Table of elastic constant C44 and minimum optical phonon frequency for crystals of space group I-4m2 that contain arsenic

Here we report calculated elastic constant C44 and minimum optical phonon frequency for 11 crystals of space group I-4m2 that contain arsenic. All values come from PET-OMAD-S calculations run in UPET.

```
crystal      C44 (GPa)  min. optical phonon at Γ (cm⁻¹)
B3SbAs2          104.0                           122.26
AlGa2AsP2         55.8                            79.72
AlGa2As2N         54.2                            72.88
Al3SbAs2          42.7                            69.33
Ga3SbAs2          44.3                            60.75
Al5SbAs2P2        46.0                            59.97
Ga5SbAs4          46.0                            51.68
Al7SbAs6          45.6                            49.06
Al2Ga2InAs5       43.0                            47.39
In3SbAs2          29.4                            41.07
In5Sb2As3         29.6                            34.26
```

Crystals with a higher minimum optical phonon frequency mostly show a higher elastic constant C44 too, although not every pair need follow this. One exception is given by Al3SbAs2 and Ga5SbAs4: the minimum optical phonon frequency is higher for Al3SbAs2 (69.33 cm⁻¹) than for Ga5SbAs4 (51.68 cm⁻¹), while the elastic constant C44 is lower for Al3SbAs2 (42.7 GPa) than for Ga5SbAs4 (46.0 GPa).

Of the crystals listed, 3 contain indium. Their minimum optical phonon frequency averages 40.91 cm⁻¹, against 70.71 cm⁻¹ for the remaining ones. Down the group, the minimum optical phonon frequency decreases without interruption: B3SbAs2 122.26 cm⁻¹, Al3SbAs2 69.33 cm⁻¹, Ga3SbAs2 60.75 cm⁻¹, In3SbAs2 41.07 cm⁻¹. B3SbAs2 has the highest minimum optical phonon frequency in the table, at 122.26 cm⁻¹, and In5Sb2As3 has the lowest minimum optical phonon frequency, at 34.26 cm⁻¹.